The following table gives the calculated surface energy and mean nearest-neighbour distance for each of 13 films with (0001) faces. All values were obtained with MACE-MPA-0 in MACE 0.3.16.

| crystal | crystal structure | film | surface energy (J/m²) | mean nearest-neighbour distance (Å) |
|---|---|---|---|---|
| MnFe2Ni9(0001) | P-3m1 | 18.2 Å | 2.5 | 2.486 |
| CrRe2(0001) | P-3m1 | 6.6 Å | 2.2 | 2.587 |
| NbCo3(0001) | P6_3/mmc | 8.3 Å | 2.2 | 2.500 |
| Co3Si(0001) | P6_3/mmc | 5.9 Å | 2.1 | 2.448 |
| Rh3Si2(0001) | P-3m1 | 15.1 Å | 1.8 | 2.400 |
| Al2O3(0001) | R-3c | 13.0 Å | 1.5 | 1.824 |
| GaInO3(0001) | R-3 | 14.1 Å | 1.2 | 2.006 |
| Ti2O3(0001) | R-3c | 9.3 Å | 1.2 | 1.933 |
| Gd(0001) | hcp | 8.7 Å | 0.8 | 3.550 |
| Gd2O3(0001) | P-3m1 | 11.9 Å | 0.8 | 2.320 |
| Sm(0001) | hcp | 8.9 Å | 0.8 | 3.536 |
| La2O3(0001) | P-3m1 | 6.2 Å | 0.6 | 2.429 |
| Bi(0001) | R-3m | 11.6 Å | 0.2 | 3.079 |

The highest surface energy in the table belongs to MnFe2Ni9(0001) (2.5 J/m²), the lowest to Bi(0001) (0.2 J/m²). In this table, the mean nearest-neighbour distance and the surface energy show no clear relation to each other. The crystals Rh3Si2(0001) and La2O3(0001) have nearly the same mean nearest-neighbour distance (2.400 Å and 2.429 Å) but clearly different surface energies (1.8 J/m² and 0.6 J/m²).